# Calculated ionisation energy and band gap for films that contain zinc

Below are ionisation energy and band gap for 11 films that contain zinc. All numbers come from PBE0@PBE calculations run in GPAW. The crystal structures were relaxed beforehand with PBEsol.

```
crystal           crystal structure                     film  ionisation energy (eV)  band gap (eV)
MgZnSeS(11-20)                 P3m1                    4.0 Å                    7.53            4.9
KLiZnS2(100)                  I-4m2                    7.8 Å                    6.57            4.5
ZnS(10-10)                 wurtzite                    6.6 Å                    7.18            4.3
MgZnO2(11-20)                  R-3m                    9.0 Å                    6.61            3.6
ZnHgSeS(11-20)                  R3m                    4.1 Å                    6.74            3.4
Mg2ZnHg2Te5(010)                 Cm                    4.5 Å                    6.25            3.4
ZnO(001)                  rock salt                    8.5 Å                    6.93            3.3
ZnTe(10-10)                wurtzite                   14.8 Å                    5.99            3.2
ZnCdTe2(110)                  I-42d                    8.9 Å                    6.08            3.1
Zn3AsP5(001)                      –  14 Å, As at the surface                    5.58            2.8
ZnSnP2(110)                   I-42d                    6.0 Å                    5.96            1.3
```

Crystals with a larger band gap mostly have a higher ionisation energy as well, though not in every case. KLiZnS2(100) and ZnO(001) go against this: KLiZnS2(100) has the larger band gap (4.5 eV against 3.3 eV), yet its ionisation energy is lower, 6.57 eV against 6.93 eV. Splitting the table, the 4 crystals that contain sulfur give a mean ionisation energy of 7.00 eV, and the remaining ones 6.20 eV. Between Zn3AsP5(001) (5.58 eV) and MgZnSeS(11-20) (7.53 eV) lies the whole spread of ionisation energy in this table.